The following change in volume per atom and distance to the site's neighbours of 13 point defects in crystals that contain phosphorus were calculated with SIESTA at the LDA level.

| crystal | crystal structure | defect | change in volume (%) | mean distance to neighbours (Å) |
|---|---|---|---|---|
| SiP2 | Pa-3 | B-doped, cell of 24 atoms | -1.770 | 2.086 |
| InP | zinc blende | Ir-doped, cell of 32 atoms | -1.883 | 2.263 |
| Al2PN | R3m | 14.3% S | -0.910 | 2.289 |
| In4PN3 | Pmm2 | 12.5% Hg | 0.878 | 2.293 |
| GaInP2 | P-4m2 | 25% Si | -0.515 | 2.311 |
| CdSnP2 | I-42d | Ge-doped, cell of 40 atoms | -1.175 | 2.355 |
| Ga4As3P | P-43m | Si-doped, cell of 32 atoms | 0.415 | 2.370 |
| Al3SbAsP | P3m1 | 3.7% Si | -0.396 | 2.475 |
| Ga3In4AsP6 | Cm | 12.5% Pb | 1.728 | 2.675 |
| GaIn2BiP2 | P3m1 | 25% Se, −1% biaxial strain in the (0001) plane | 3.337 | 2.676 |
| Al2In2Sb3P | P3m1 | 12.5% Cd | 0.486 | 2.713 |
| GaIn3SbP3 | Pmm2 | 8.33% Sn | 0.484 | 2.715 |
| GaInSbP | Pmm2 | 25% Te | 1.657 | 2.791 |

The change in volume per atom tends to follow the distance to the site's neighbours: a larger distance to the site's neighbours usually comes with a larger change in volume per atom. Al3SbAsP with 3.7% Si and In4PN3 with 12.5% Hg go against this tendency: Al3SbAsP with 3.7% Si has the larger distance to the site's neighbours (2.475 Å against 2.293 Å), yet its change in volume per atom is smaller (-0.396 % against 0.878 %). The comparison of GaIn3SbP3 with 8.33% Sn with Ga3In4AsP6 with 12.5% Pb gives one more exception. Although GaIn3SbP3 with 8.33% Sn has the larger distance to the site's neighbours of the two, 2.715 Å against 2.675 Å, its change in volume per atom of 0.484 % is smaller than the 1.728 % found for Ga3In4AsP6 with 12.5% Pb. For the 6 crystals that contain gallium, the mean change in volume per atom comes to 1.184 %, while the other crystals give -0.681 %.